# Density and mean nearest-neighbour distance of crystals that contain gallium

The entries in the table are the density and mean nearest-neighbour distance of 7 crystals that contain gallium, computed with MACE-MPA-0 in MACE 0.3.16. The mean atomic mass in the table is not a result of the calculations but follows directly from the chemical formula.

```
crystal      structure  mean atomic mass (u)  density (g/cm³)  mean nearest-neighbour distance (Å)
AlGaAsN            R3m                  46.4             4.59                                2.074
Ga3Ir         P4_2/mnm                 100.3             9.23                                2.459
GaFeSbAsO6          R3                  41.8             5.07                                1.911
AlGaAsP          P-4m2                  50.7             3.81                                2.412
GaCuHg2Se3S         P1                 100.4             6.52                                2.444
Ga2CuAgSe4         I-4                  78.3             5.37                                2.481
ScGaIn2N4         C2/m                  50.0             7.01                                2.234
```

Of the crystals listed, Ga2CuAgSe4 has the largest mean nearest-neighbour distance, 2.481 Å, and GaFeSbAsO6 the smallest, 1.911 Å. On the whole, the mean nearest-neighbour distance is larger where the mean atomic mass is higher. The trend does not hold for GaCuHg2Se3S and Ga2CuAgSe4. With 100.4 u, GaCuHg2Se3S has the higher mean atomic mass (against 78.3 u for Ga2CuAgSe4), but its mean nearest-neighbour distance is smaller: 2.444 Å against 2.481 Å.